Crystals of space group P6_3/mmc, with calculated densities of states near the Fermi level

Values of densities of states near the Fermi level for 9 crystals of space group P6_3/mmc. They were calculated in Quantum ESPRESSO 7.5 with WC. Unlike the other columns, the mean atomic mass is derived from the formula.

```
crystal  DOS within 0.2 eV of the Fermi level (states/eV per atom)  mean atomic mass (u)
Re                                                            0.71                   186
Ni2Ge                                                         0.61                    63
Ti2AlB                                                        0.69                    33
Ti2AlC                                                        0.33                    34
TaC                                                           0.42                    96
TiC                                                           0.12                    30
Ti2GeC                                                        0.39                    45
Sn                                                            0.05                   119
Ti2AlN                                                        0.46                    34
```

Re has the highest density of states near the Fermi level in the table, 0.71 states/eV per atom. Sn has the lowest density of states near the Fermi level, 0.05 states/eV per atom. The mean atomic mass does not follow the density of states near the Fermi level in any clear way in these data.